## Crystals of space group R3c that contain oxygen: calculated lattice parameter a, formation energy and minimum optical phonon frequency

We have now completed PBEsol calculations in Quantum ESPRESSO 7.5 for 11 crystals of space group R3c that contain oxygen, and the table below gives the resulting lattice parameter a, formation energy and minimum optical phonon frequency for each of them.

```
crystal  a (Å)  formation energy (eV/atom)  min. optical phonon at Γ (cm⁻¹)
ScAlO3   5.058                      -3.342                              238
AlGaO3   4.893                      -2.514                              189
LiNbO3   5.134                      -2.652                              148
AlInO3   5.144                      -2.344                              144
LiTaO3   5.139                      -2.778                              141
ScInO3   5.397                      -2.622                              140
GaInO3   5.257                      -1.779                              134
ZrZnO3   5.289                      -2.622                               88
ScBiO3   5.707                      -2.426                               83
NaNbO3   5.496                      -2.579                               81
HfZnO3   5.274                      -2.709                               78
```

On the whole, crystals with a larger lattice parameter a tend to have a lower minimum optical phonon frequency, although the trend is not without exceptions. This tendency does not hold everywhere. ScInO3 has a larger lattice parameter a than HfZnO3 (5.397 Å against 5.274 Å), yet its minimum optical phonon frequency of 140 cm⁻¹ is higher than the 78 cm⁻¹ of HfZnO3. If we group together the 3 crystals that contain aluminium, their mean minimum optical phonon frequency comes to 190 cm⁻¹, while the other crystals average 112 cm⁻¹. The highest minimum optical phonon frequency in the table belongs to ScAlO3 (238 cm⁻¹), and the lowest to HfZnO3 (78 cm⁻¹).